Crystals that contain tin and their maximum atomic spin moment and degree of spin polarisation near the Fermi level

The maximum atomic spin moment and degree of spin polarisation near the Fermi level of 9 crystals that contain tin follow. They were calculated with VASP 6.6.1, using LDA. Before these calculations, the structures were relaxed with PBEsol.

| crystal | max. spin moment of an atom (μB) | degree of spin polarisation (%) |
|---|---|---|
| Mn3Sn (P6_3/mmc) | 1.41 | 57 |
| CuSnF6 (R-3) | 0.76 | 100 |
| V3Mn3Sn2 (Pm) | 1.33 | 6 |
| Fe3Sn (P6_3/mmc) | 2.07 | 32 |
| MnSn2 (I4/mcm) | 1.99 | 30 |
| Co2AgSn (Pmm2) | 1.10 | 58 |
| Co2CuAg3Sn2 (Amm2) | 0.98 | 49 |
| Mn6GaSn (P-6m2) | 1.22 | 61 |
| CrSnF6 (R-3) | 2.98 | 1 |

There is a negative tendency. Where the maximum atomic spin moment is larger, the degree of spin polarisation near the Fermi level is mostly lower. Not every pair fits. For Fe3Sn the maximum atomic spin moment is 2.07 μB and the degree of spin polarisation near the Fermi level is 32 %. For V3Mn3Sn2 they are 1.33 μB and 6 %. The degree of spin polarisation near the Fermi level of Fe3Sn is higher, although its maximum atomic spin moment is larger. Likewise, the maximum atomic spin moment of Mn6GaSn, 1.22 μB, is larger than that of Co2CuAg3Sn2, 0.98 μB. The degree of spin polarisation near the Fermi level of Mn6GaSn is higher, however: 61 % compared with 49 %. The maximum atomic spin moment ranges from 0.76 μB for CuSnF6 to 2.98 μB for CrSnF6.